### Fermi velocity and bulk modulus of crystals that contain copper

Using r2SCAN in the unnamed plane-wave code, we computed the Fermi velocity and bulk modulus of 17 crystals that contain copper. The table summarizes what came out.

| crystal | mean Fermi velocity (×10⁵ m/s) | bulk modulus (GPa) |
|---|---|---|
| Cd3Cu (Cu3Au type) | 12.52 | 76 |
| AlCu2 (I4/mmm) | 10.96 | 147 |
| MgCu2 (P6/mmm) | 10.66 | 93 |
| NiCuAgSn (F-43m) | 8.86 | 132 |
| Al2CuAg (P3m1) | 8.72 | 108 |
| CuAgSb2 (P-3m1) | 7.44 | 78 |
| AlCuPt (P3m1) | 7.41 | 167 |
| YInCu2 (Heusler) | 7.21 | 94 |
| CuS (zinc blende) | 5.02 | 93 |
| Cu2AgRh (P4/mmm) | 4.77 | 169 |
| CuPtIrRu (P3m1) | 4.24 | 267 |
| TiAl2Cu (P-6m2) | 4.19 | 120 |
| CuIr3 (P-6m2) | 4.18 | 306 |
| NbCu2Ir (P4/mmm) | 3.68 | 208 |
| TiCu2Mo (Pmmm) | 3.42 | 174 |
| CuIr (WC type) | 3.09 | 258 |
| CuO (zinc blende) | 2.87 | 159 |

Of the crystals listed, CuIr3 has the highest bulk modulus (306 GPa) and Cd3Cu has the lowest bulk modulus (76 GPa). The table shows an inverse tendency between bulk modulus and Fermi velocity. A higher bulk modulus mostly comes with a lower Fermi velocity. A counterexample: CuPtIrRu (bulk modulus 267 GPa, Fermi velocity 4.24 ×10⁵ m/s) and CuO (bulk modulus 159 GPa, Fermi velocity 2.87 ×10⁵ m/s). The bulk modulus of CuPtIrRu is higher, yet its Fermi velocity is higher. A second exception is AlCu2, which has a higher bulk modulus than CuS (147 GPa against 93 GPa), yet its Fermi velocity is higher than that of CuS (10.96 ×10⁵ m/s against 5.02 ×10⁵ m/s). Group the rows into the 4 crystals that contain iridium and the rest. The first group has a mean bulk modulus of 260 GPa, the second a mean of 124 GPa.